In the table below are the outward shift of the neighbours, maximum shift of a host atom and defect formation energy of 7 phosphorus vacancies in crystals that contain phosphorus. These values were not taken from elsewhere but calculated by us with LDA in CP2K 2026.2.

| crystal | crystal structure | defect | mean outward shift of neighbours (Å) | max. shift of a host atom (Å) | defect formation energy (eV) |
|---|---|---|---|---|---|
| Al2Ga3InP3N3 | P31m | P vacancy (next to 1 Al and 3 Ga), cell of 35 atoms | -0.12 | 0.4 | 1.3 |
| Al2InPN2 | P3m1 | P vacancy, cell of 23 atoms | -0.13 | 0.2 | 2.3 |
| Al3BAs2P2 | P3m1 | P vacancy (next to 4 Al), cell of 31 atoms | -0.18 | 0.3 | 3.9 |
| In3AsPN | P3m1 | P vacancy, cell of 23 atoms | -0.29 | 0.9 | 1.7 |
| AlIn2SbP2 | Imm2 | P vacancy (next to 2 Al and 2 In), cell of 29 atoms | -0.30 | 0.6 | 3.0 |
| AsP | – | P vacancy (site 2 of 3), sheet, cell of 35 atoms | -0.49 | 1.6 | 1.0 |
| AlGaSbP | R3m | P vacancy, cell of 27 atoms | -0.52 | 2.2 | 2.8 |

Among these crystals, the P vacancy in AlGaSbP has the largest maximum shift of a host atom, at 2.2 Å, while the P vacancy in Al2InPN2 has the smallest, at 0.2 Å. There is a general tendency for the outward shift of the neighbours to be smaller where the maximum shift of a host atom is larger, even if not every crystal follows it. This tendency does not hold everywhere. The P vacancy in Al2Ga3InP3N3 has a larger maximum shift of a host atom than the P vacancy in Al2InPN2 (0.4 Å against 0.2 Å), yet its outward shift of the neighbours of -0.12 Å is larger than the -0.13 Å of the P vacancy in Al2InPN2. Defect energies are reported for neutral defects, with atoms exchanged against the pure elements.